I ran SCAN calculations in VASP 6.6.1 for 11 crystals that contain nitrogen, and the table gives the resulting band gap and effective electron mass. Structural relaxation was carried out separately, with PBE, prior to these calculations. The mean atomic mass requires no calculation beyond the formula itself.

```
crystal	mean atomic mass (u)	band gap (eV)	electron mass (mₑ)
Si4SN4O (Cm)	21.6	5.2	0.775
Ti3N2O3 (Cmc2_1)	27.5	2.1	1.472
ZnSnN2 (Pna2_1)	53.0	0.3	0.045
ZnGeN2 (R-3m)	41.5	1.0	0.363
Si2N2O (Cmc2_1)	20.0	5.4	0.448
Y2Sc3AlN6 (Cm)	35.3	0.7	0.280
YAl3PN3 (Cm)	30.4	1.6	0.360
LiZnN (P-43m)	28.8	1.1	0.176
Mg2SiSnN4 (I-4)	31.4	2.4	0.264
Y2Sc3GaN6 (Cm)	38.9	0.9	0.305
Ti2N2O (Cmc2_1)	27.9	2.3	0.922
```

- The effective electron mass and the mean atomic mass broadly move in opposite directions. Crystals with a larger effective electron mass mostly have a lower mean atomic mass.
- One departure from the trend: ZnGeN2 has a larger effective electron mass than LiZnN (0.363 mₑ versus 0.176 mₑ), while its mean atomic mass is higher (41.5 u versus 28.8 u).
- The largest effective electron mass in the table belongs to Ti3N2O3 (1.472 mₑ), and the smallest to ZnSnN2 (0.045 mₑ).
- A mean effective electron mass of 0.904 mₑ is found for the 4 crystals that contain oxygen, compared with 0.256 mₑ for the remainder.

Some of the crystals considered exist only on paper, and calculations of this type do not indicate which of them can be made.